## The minimum direct gap and phonon-limited hole mobility at 300 K of crystals of space group I-4m2

We calculate the minimum direct gap and phonon-limited hole mobility at 300 K of 11 crystals of space group I-4m2 with r2SCAN, using VASP 6.6.1, and collect the values in the table below. Mobilities combine HSE06 bands (VASP) with GGA electron–phonon couplings (Quantum ESPRESSO).

| crystal | minimum direct gap (eV) | hole mobility at 300 K (cm²/(V s)) |
|---|---|---|
| AlB2AsP2 | 0.936 | 1034.30 |
| AlGa2AsP2 | 1.807 | 294.57 |
| Al2InAs3 | 1.578 | 285.15 |
| Al2GaAs2P | 1.819 | 253.95 |
| Al2GaAs3 | 1.742 | 244.78 |
| In3AsP2 | 0.687 | 216.45 |
| Al3As2P | 2.184 | 184.69 |
| AlGa2P3 | 2.086 | 180.87 |
| Al2GaAsP2 | 2.047 | 179.86 |
| Al3AsP2 | 2.216 | 150.61 |
| MgZn2SeS2 | 2.595 | 33.98 |

The table shows a general tendency for the phonon-limited hole mobility at 300 K to decrease as the minimum direct gap increases, although not in every case. AlGa2AsP2 and In3AsP2 go against this tendency: AlGa2AsP2 has the larger minimum direct gap (1.807 eV against 0.687 eV), yet its phonon-limited hole mobility at 300 K is higher (294.57 cm²/(V s) against 216.45 cm²/(V s)). The same happens for Al3As2P and Al2GaAsP2. Here Al3As2P has the larger minimum direct gap of the two, 2.184 eV against 2.047 eV for Al2GaAsP2, and yet its phonon-limited hole mobility at 300 K is higher, at 184.69 cm²/(V s) compared with 179.86 cm²/(V s).